For 7 crystals that contain gallium we ran r2SCAN+SOC calculations in the unnamed code. The table shows the resulting minimum direct gaps. The geometries come from an earlier relaxation with PBE. The mean atomic mass in the table is not a calculated result. It follows directly from the formula.

```
crystal	mean atomic mass (u)	minimum direct gap (eV)
CaGa4O7 (C2/c)	35.91	3.1
GaN (wurtzite)	41.87	2.1
Al2Ga3AsP4 (R3m)	46.20	1.7
InGaZnO4 (R3m)	44.85	1.6
Al2GaIn2P5 (R3m)	50.82	1.4
GaInAsP (P-4m2)	72.61	0.6
Ga2In3N5 (R3m)	55.39	0.2
```

If you compare pairs of crystals, the one with the larger minimum direct gap mostly has the lower mean atomic mass. Not every pair follows this. For Al2Ga3AsP4 the minimum direct gap is 1.7 eV and the mean atomic mass is 46.20 u. For InGaZnO4 they are 1.6 eV and 44.85 u. So the larger minimum direct gap here comes with the higher mean atomic mass. The minimum direct gap ranges from 0.2 eV for Ga2In3N5 up to 3.1 eV for CaGa4O7.